Data set: crystals that contain selenium and their minimum optical phonon frequency and band gap

Each row of the table is one of 10 crystals that contain selenium. The columns give minimum optical phonon frequency and band gap, calculated with PBE and the program VASP 6.6.1.

```
crystal     structure  min. optical phonon at Γ (cm⁻¹)  band gap (eV)
AgSe3           Im-3m                             80.3            0.0
MgZnSe2        P4/mmm                            -33.4            0.0
Hg2SeS           R-3m                           -108.6            0.0
AlTlSeS        P4/mmm                           -206.6            0.0
Li2ZnSeO       P4/mmm                            -28.3            0.2
Pb6TeSe2S3     P4/mmm                            -55.0            0.2
MgSnTeSe         P3m1                             50.1            0.3
Pb5Te4Se         C2/m                             21.6            0.7
MgZrSeC          P3m1                            101.7            1.0
NaYSe2           R-3m                            113.0            1.9
```

Compare any two crystals in the table. In most cases, the one with the higher minimum optical phonon frequency also has the larger band gap. AgSe3 and Li2ZnSeO run against this tendency. Although AgSe3 has the higher minimum optical phonon frequency (80.3 cm⁻¹, compared with -28.3 cm⁻¹ for Li2ZnSeO), its band gap of 0.0 eV is smaller than the 0.2 eV of Li2ZnSeO. Look at the signs of the phonon frequencies in the table. A negative value marks an imaginary frequency. Such a frequency tells us that this form of the structure is not stable.